Crystals of space group Amm2 and their calculated mean nearest-neighbour distance and longitudinal speed of sound

The table below gives mean nearest-neighbour distance and longitudinal speed of sound for 9 crystals of space group Amm2. All values were obtained from PBEsol calculations carried out in VASP.

| crystal | mean nearest-neighbour distance (Å) | longitudinal speed of sound (km/s) |
|---|---|---|
| CsRbAg4I6 | 2.97 | 1.96 |
| HgPb3Te3Se | 2.90 | 2.53 |
| CsRbCu2O4 | 2.08 | 3.55 |
| In4As3P | 2.59 | 4.18 |
| Al2Ga2Sb3P | 2.52 | 4.70 |
| TiTaGe2 | 2.70 | 4.79 |
| Al4SbAs3 | 2.49 | 5.44 |
| KNaTa2O6 | 2.14 | 7.25 |
| AlGaB2N4 | 1.69 | 10.71 |

The largest mean nearest-neighbour distance in the table belongs to CsRbAg4I6 (2.97 Å), and the smallest to AlGaB2N4 (1.69 Å). Crystals with a larger mean nearest-neighbour distance tend to have a lower longitudinal speed of sound, although the trend is not strict. An example that departs from the trend is TiTaGe2. Its mean nearest-neighbour distance of 2.70 Å lies above the 2.08 Å of CsRbCu2O4, yet its longitudinal speed of sound is higher: 4.79 km/s against 3.55 km/s.

These results do not indicate whether the crystals can all be made. Some of them have so far existed only on paper.